We calculated the mean nearest-neighbour distance and surface energy of 17 films with (100) faces with SevenNet-0, using SevenNet 0.13.0, and the results are collected in the table.

```
crystal,crystal structure,film,mean nearest-neighbour distance (Å),surface energy (J/m²)
Ga3SbS4(100),I4/mmm,5.5 Å,2.439,-0.05
In4NiAg(100),I422,10.2 Å,2.704,0.40
InNi2Sb(100),Pmn2_1,7.7 Å,2.526,0.81
GaNi2Bi(100),Pmn2_1,4.0 Å,2.489,0.97
Si3GeC2(100),C2,9.9 Å,1.933,1.01
PdSi(100),Pnma,11.1 Å,2.474,1.05
SiO2(100),rutile,8.4 Å,1.744,1.07
IrO2(100),rutile,6.8 Å,1.939,1.12
WGe2(100),I4/mmm,8.3 Å,2.616,1.14
YNi2Si2(100),I4/mmm,4.0 Å,2.369,1.42
VMnAs(100),P4/nmm,7.1 Å,2.528,1.43
WMoSi4(100),C2/m,3.9 Å,2.599,1.55
Ni4Pd(100),C2/m,3.6 Å,2.388,1.74
Fe2Co(100),Fmmm,4.2 Å,2.261,2.32
Sc3Al2N5(100),C2/m,13.2 Å,2.046,2.34
CoB(100),Pnma,5.2 Å,1.945,2.73
WMo5(100),C2/m,7.7 Å,2.446,2.92
```

The surface energy and the mean nearest-neighbour distance do not appear to be connected in any evident way here. The mean nearest-neighbour distance spans from 1.744 Å for SiO2(100) up to 2.704 Å for In4NiAg(100). IrO2(100) and WGe2(100) have nearly the same surface energy, 1.12 J/m² and 1.14 J/m², yet their mean nearest-neighbour distances differ clearly: 1.939 Å against 2.616 Å.